We calculated the work function and density of states near the Fermi level of 15 films that contain cobalt using r2SCAN as implemented in VASP 6.6.1. The table below collects the values. The calculations started from structures that had already been relaxed with PBEsol.

| crystal | crystal structure | film | work function (eV) | DOS within 0.2 eV of the Fermi level (states/eV per atom) |
|---|---|---|---|---|
| FeCo2Ni2Pt(001) | – | 10 Å, Fe at the surface | 4.65 | 0.85 |
| Mn2CoPd(110) | P4/mmm | 8.3 Å | 4.44 | 0.41 |
| CoPt(001) | – | 9 Å, Pt at the surface | 5.09 | 0.83 |
| CoNi6(100) | C2/m | 9.9 Å | 4.62 | 1.13 |
| ZrCo2Si2(100) | I4/mmm | 7.4 Å | 4.55 | 0.90 |
| ZrHfCo4Si4(010) | C2/m | 5.5 Å | 4.54 | 0.92 |
| Al4CoPtRu2(110) | P4/mmm | 10.5 Å | 4.85 | 0.49 |
| Co3Ni2Pt(001) | – | 10 Å, Co at the surface | 4.64 | 0.90 |
| Al3CoNi2(10-10) | P-3m1 | 14.0 Å | 4.46 | 0.59 |
| Al2CoPt(010) | Pmc2_1 | 20.6 Å | 4.87 | 0.64 |
| CoNiSi2Ge2(11-20) | R3m | 7.8 Å | 4.97 | 0.39 |
| FeCo(001) | P2/c | 5.7 Å | 4.26 | 0.63 |
| CoSbS(100) | Pmn2_1 | 9.0 Å | 4.90 | 0.55 |
| TiAlCoNi(110) | P4mm | 8.3 Å | 4.44 | 0.68 |
| Fe5Co3Ru2(110) | – | 10 Å, Ru at the surface | 5.06 | 0.61 |

Across these crystals, the density of states near the Fermi level and the work function appeared to vary independently. No crystal in the table exceeded the density of states near the Fermi level of CoNi6(100), which came to 1.13 states/eV per atom, and none fell below the 0.39 states/eV per atom of CoNiSi2Ge2(11-20).